This brief covers 6 point defects in crystals that contain hafnium. For each, it gives distance to the site's neighbours, change in volume per atom and density of states near the Fermi level. The values come from r2SCAN calculations run in VASP.

```
crystal    crystal structure                     defect  mean distance to neighbours (Å)  change in volume (%)  DOS within 0.4 eV of the Fermi level (states/eV per atom)
Hf4C3N                 Pm-3m                    12.5% Y                             2.39                 3.081                                                      0.138
Hf2CN                   R-3m  W-doped, cell of 28 atoms                             2.28                -1.023                                                      0.195
Zr2HfAlC4               Pmmm                     25% Nb                             2.24                -2.558                                                      0.271
ZrHf2TiN4               P2/m                    12.5% O                             2.35                 0.664                                                      0.311
Hf2Ge                 I4/mcm                   6.25% Zr                             3.21                 0.325                                                      0.374
Hf4Ti3N7                R-3m                    14.3% O                             2.27                 0.250                                                      0.381
```

Hf4C3N with 12.5% Y has the largest change in volume per atom in the table: 3.081 %. Zr2HfAlC4 with 25% Nb has the smallest: -2.558 %. The trend is positive. A larger distance to the site's neighbours usually comes with a larger change in volume per atom. Compare W-doped Hf2CN with Hf4Ti3N7 with 14.3% O. The distance to the site's neighbours of W-doped Hf2CN is larger, at 2.28 Å against 2.27 Å. The change in volume per atom of W-doped Hf2CN is smaller, at -1.023 % against 0.250 %. This breaks the trend.